## Crystals that contain cadmium: calculated minimum direct gaps

Using Elk with PBE, I calculated the minimum direct gaps of 13 crystals that contain cadmium, as listed below. Before these runs, the structures had already been relaxed with PBEsol. The mean atomic mass was not a result of the calculations but followed from the formula.

```
crystal             mean atomic mass (u)  minimum direct gap (eV)
CdPbTeSe (P3m1)                   131.55                    1.395
CdPbSe2 (R-3m)                    119.39                    0.754
Cd2TeSe (P-4m2)                   107.85                    0.513
MgCdTe2 (P3m1)                     97.98                    1.386
MgCdTe2 (I-42d)                    97.98                    1.607
Cd3HgSe2S2 (Pmm2)                  94.99                    0.356
Cd5TeSe2S2 (I-4m2)                 91.17                    0.538
Cd4Se3S (Cm)                       89.83                    0.746
CdAs2 (I4_122)                     87.42                    0.890
Cd2Sn2SeS3 (Cm)                    79.67                    0.611
MgCdSe2 (P3m1)                     73.66                    1.415
CdS (NiAs type)                    72.23                    0.747
CdS (rock salt)                    72.23                    1.909
```

The minimum direct gap ranged from 0.356 eV for Cd3HgSe2S2 up to 1.909 eV for CdS (rock salt). Across these crystals, knowing the mean atomic mass told little about the minimum direct gap.

For the 3 crystals that contain magnesium, the minimum direct gap averaged 1.469 eV, compared with 0.846 eV for the remaining ones. A close pair in mean atomic mass was MgCdSe2 and CdS (NiAs type), at 73.66 u and 72.23 u. Their minimum direct gap was not close at all: 1.415 eV and 0.747 eV.